Maximum atomic spin moment and gap between filled and empty levels of point defects in crystals that contain indium

The values in the table are computed ones: the maximum atomic spin moment and gap between filled and empty levels of 8 point defects in crystals that contain indium, from HSE06 runs in VASP. Before these calculations, the structures had already been relaxed with PBE.

```json
[
  {"crystal": "InN", "crystal structure": "wurtzite", "defect": "25% Eu", "max. spin moment of an atom (μB)": 6.0, "gap between filled and empty levels (eV)": 1.1},
  {"crystal": "Al3InO6", "crystal structure": "R3", "defect": "16.7% N", "max. spin moment of an atom (μB)": 0.6, "gap between filled and empty levels (eV)": 2.2},
  {"crystal": "GaInCu2O4", "crystal structure": "P-3m1", "defect": "Pt-doped, cell of 32 atoms", "max. spin moment of an atom (μB)": 0.5, "gap between filled and empty levels (eV)": 0.6},
  {"crystal": "GaInSe2", "crystal structure": "–", "defect": "Pb-doped, sheet, cell of 36 atoms", "max. spin moment of an atom (μB)": 0.2, "gap between filled and empty levels (eV)": 0.4},
  {"crystal": "In3AsP2", "crystal structure": "I-4m2", "defect": "As vacancy, cell of 29 atoms", "max. spin moment of an atom (μB)": 0.1, "gap between filled and empty levels (eV)": 0.0},
  {"crystal": "InSe", "crystal structure": "–", "defect": "Si-doped, sheet, cell of 36 atoms", "max. spin moment of an atom (μB)": 0.0, "gap between filled and empty levels (eV)": 0.0},
  {"crystal": "InSb", "crystal structure": "zinc blende", "defect": "Sb vacancy, cell of 31 atoms", "max. spin moment of an atom (μB)": 0.0, "gap between filled and empty levels (eV)": 0.0},
  {"crystal": "InP", "crystal structure": "zinc blende", "defect": "P vacancy, cell of 31 atoms", "max. spin moment of an atom (μB)": 0.0, "gap between filled and empty levels (eV)": 0.0}
]
```

There is a tendency in the table: a larger gap between filled and empty levels mostly comes with a larger maximum atomic spin moment. Compare Al3InO6 with 16.7% N with InN with 25% Eu. Although Al3InO6 with 16.7% N has a larger gap between filled and empty levels (2.2 eV versus 1.1 eV), its maximum atomic spin moment is smaller (0.6 μB versus 6.0 μB).